Films with (11-20) faces: mean nearest-neighbour distance and surface energy

Each row of the table is one of 16 films with (11-20) faces, and the columns give its mean nearest-neighbour distance and surface energy. The numbers were calculated in MACE with MACE-MPA-0.

| crystal | crystal structure | film | mean nearest-neighbour distance (Å) | surface energy (J/m²) |
|---|---|---|---|---|
| Al2AsP(11-20) | P3m1 | 3.9 Å | 2.3301 | 0.62 |
| AlGaCu2O4(11-20) | P-3m1 | 7.4 Å | 1.8614 | 1.06 |
| In2SbP(11-20) | R-3m | 5.9 Å | 2.7533 | 0.35 |
| Na2LiSbO4(11-20) | P-6m2 | 7.2 Å | 2.0000 | 0.21 |
| LaGaO3(11-20) | R-3c | 11.2 Å | 2.0451 | 0.96 |
| Co2Ir(11-20) | CdI2 type | 6.6 Å | 2.4257 | 2.42 |
| NiAuSn2(11-20) | P-3m1 | 4.2 Å | 2.5643 | 0.71 |
| AlGaB2N4(11-20) | P3m1 | 4.3 Å | 1.5838 | 0.90 |
| GaInP2(11-20) | R3m | 8.1 Å | 2.4061 | 0.56 |
| TiAlO3(11-20) | R3c | 5.0 Å | 1.8450 | 1.10 |
| Zn2TeS(11-20) | R3m | 6.1 Å | 2.3961 | 0.23 |
| CdZnS2(11-20) | R3m | 8.0 Å | 2.3743 | 0.31 |
| Co2Ni2Pt(11-20) | R3m | 5.1 Å | 2.4095 | 2.17 |
| AlInCu2O4(11-20) | P-3m1 | 7.8 Å | 1.8922 | 0.71 |
| AlCo(11-20) | R-3m | 8.0 Å | 2.4194 | 1.83 |
| CdSnO3(11-20) | R3c | 8.3 Å | 2.0808 | 1.04 |

Within this set, there is no clear link between surface energy and mean nearest-neighbour distance. Of the crystals listed, In2SbP(11-20) has the largest mean nearest-neighbour distance (2.7533 Å) and AlGaB2N4(11-20) the smallest (1.5838 Å).